The table below lists the surface energy and mean nearest-neighbour distance of 16 films with (11-20) faces. All values were calculated with PET-MAD-S 1.6 in UPET 0.3.1.

| crystal | crystal structure | film | surface energy (J/m²) | mean nearest-neighbour distance (Å) |
|---|---|---|---|---|
| TiNbC(11-20) | P3m1 | 4.6 Å | 3.2 | 2.05 |
| Al2BAs3(11-20) | P3m1 | 5.7 Å | 0.7 | 2.20 |
| In2AsN(11-20) | P3m1 | 7.7 Å | 0.3 | 2.23 |
| CuAgCl2(11-20) | P3m1 | 3.9 Å | 0.1 | 2.27 |
| LiCuBrCl(11-20) | P3m1 | 5.8 Å | 0.1 | 2.31 |
| Al3In2As2P3(11-20) | R3m | 4.0 Å | 0.6 | 2.36 |
| MoP(11-20) | WC type | 4.9 Å | 2.4 | 2.39 |
| LiSiGe(11-20) | R3m | 11.6 Å | 1.1 | 2.47 |
| MgCdS2(11-20) | R-3m | 7.6 Å | 0.8 | 2.48 |
| BaSrF4(11-20) | R-3m | 6.4 Å | 0.6 | 2.48 |
| Cd2SeS(11-20) | P3m1 | 4.2 Å | 0.3 | 2.49 |
| In3SbP2(11-20) | P3m1 | 8.6 Å | 0.5 | 2.58 |
| SrGaCu2(11-20) | R-3m | 8.4 Å | 1.1 | 2.58 |
| CaMgS2(11-20) | R-3m | 5.7 Å | 1.1 | 2.58 |
| CdSnBiP(11-20) | R3m | 8.9 Å | 0.5 | 2.60 |
| PtSb(11-20) | NiAs type | 4.2 Å | 0.5 | 2.64 |

In the mean nearest-neighbour distance column, the top value is found for PtSb(11-20) and the bottom value for TiNbC(11-20), 2.64 Å and 2.05 Å respectively. Between the mean nearest-neighbour distance and the surface energy, no consistent trend can be seen here.